With LDA in VASP, the work function and density of states near the Fermi level were calculated for 10 films with (100) faces. The table collects the results.

| crystal | crystal structure | film | work function (eV) | DOS within 0.2 eV of the Fermi level (states/eV per atom) |
|---|---|---|---|---|
| HfAl3(100) | I4/mmm | 9.8 Å | 4.48 | 0.4 |
| TaRe(100) | Cmmm | 6.3 Å | 4.32 | 0.8 |
| TiSi2(100) | Fddd | 3.6 Å | 4.15 | 0.7 |
| Sn(100) | I4_1/amd | 14.5 Å | 4.35 | 0.5 |
| Mn2Fe3(100) | – | 10 Å, Mn at the surface | 4.74 | 1.6 |
| NiGe(100) | Pnma | 10.5 Å | 4.88 | 0.4 |
| Pt2SiGe(100) | – | 7 Å, Ge at the surface | 5.07 | 0.4 |
| W3Si4Ge2(100) | – | 12 Å, Si at the surface | 4.91 | 0.4 |
| CuH2(100) | rutile | 12.5 Å | 5.35 | 0.1 |
| NiCu4(100) | C2/m | 10.7 Å | 4.99 | 0.5 |

Across the table, a lower density of states near the Fermi level is mostly found in crystals whose work function is larger. One exception is NiCu4(100): its work function is larger than that of HfAl3(100) (4.99 eV against 4.48 eV), yet its density of states near the Fermi level is higher, at 0.5 states/eV per atom against 0.4 states/eV per atom. At the top end of the work function range stands CuH2(100) with 5.35 eV. The bottom end is TiSi2(100) with 4.15 eV.